### Crystals of space group I-4: calculated effective electron mass and band gap

This screening covered 12 crystals of space group I-4. Their effective electron mass and band gap were computed with LDA in SIESTA and are collected in the table. The mean atomic mass is not a calculated result. It follows directly from the chemical formula.

\begin{tabular}{lrrr}
\hline
crystal & electron mass (mₑ) & band gap (eV) & mean atomic mass (u) \\
\hline
Cd5Te4Se & 0.051 & 0.634 & 115.1 \\
MgCd2HgTe4 & 0.064 & 0.762 & 120.0 \\
Mg2SiGeAs4 & 0.097 & 1.068 & 56.1 \\
ZnAlCdAgS4 & 0.174 & 1.670 & 55.1 \\
LiAl2AgSe4 & 0.178 & 2.175 & 60.6 \\
Al2CuAgS4 & 0.201 & 1.954 & 44.2 \\
Al2HgTe4 & 0.252 & 1.176 & 109.3 \\
Al2CdTe4 & 0.286 & 1.671 & 96.7 \\
LiGeBO4 & 0.625 & 4.609 & 22.1 \\
ZrHfGe2O8 & 0.778 & 3.897 & 45.2 \\
Zr2SiGeO8 & 1.451 & 4.006 & 34.3 \\
SrMo2PbO8 & 1.665 & 2.623 & 51.2 \\
\hline
\end{tabular}

Sorting the table by band gap shows the effective electron mass mostly increasing along with it. The rule does not hold for every pair. Although LiGeBO4 has the larger band gap (4.609 eV, compared with 2.623 eV for SrMo2PbO8), its effective electron mass of 0.625 mₑ is smaller than the 1.665 mₑ of SrMo2PbO8. Of all the crystals in the table, SrMo2PbO8 has the largest effective electron mass (1.665 mₑ) and Cd5Te4Se has the smallest effective electron mass (0.051 mₑ).

The band gaps here were calculated with LDA, which usually gives values smaller than measured ones.